**Computed lattice parameter b, lattice parameter a and formation energy for crystals of space group Fmm2 that contain carbon**

For 7 crystals of space group Fmm2 that contain carbon, the lattice parameter b, lattice parameter a and formation energy were calculated with r2SCAN in the unnamed plane-wave code and are given in the table.

| crystal | b (Å) | a (Å) | formation energy (eV/atom) |
|---|---|---|---|
| CrW3C2N2 | 5.69 | 5.562 | -0.280 |
| SiGe4Sn3C8 | 6.68 | 6.664 | 0.433 |
| Ta2V2C3N | 5.88 | 5.537 | -0.458 |
| Ta2V2CN3 | 5.77 | 5.541 | -1.023 |
| Si3Ge4SnC8 | 6.44 | 6.431 | 0.149 |
| Nb4CN3 | 5.96 | 5.728 | -1.093 |
| Nb4C3N | 6.07 | 5.723 | -0.541 |

The largest lattice parameter a in the table belongs to SiGe4Sn3C8, at 6.664 Å, and the smallest to Ta2V2C3N, at 5.537 Å. As a tendency, the lattice parameter b increases with the lattice parameter a. Compared with Ta2V2C3N, CrW3C2N2 goes against the tendency. Its lattice parameter a is larger (5.562 Å against 5.537 Å), but its lattice parameter b is smaller (5.69 Å against 5.88 Å).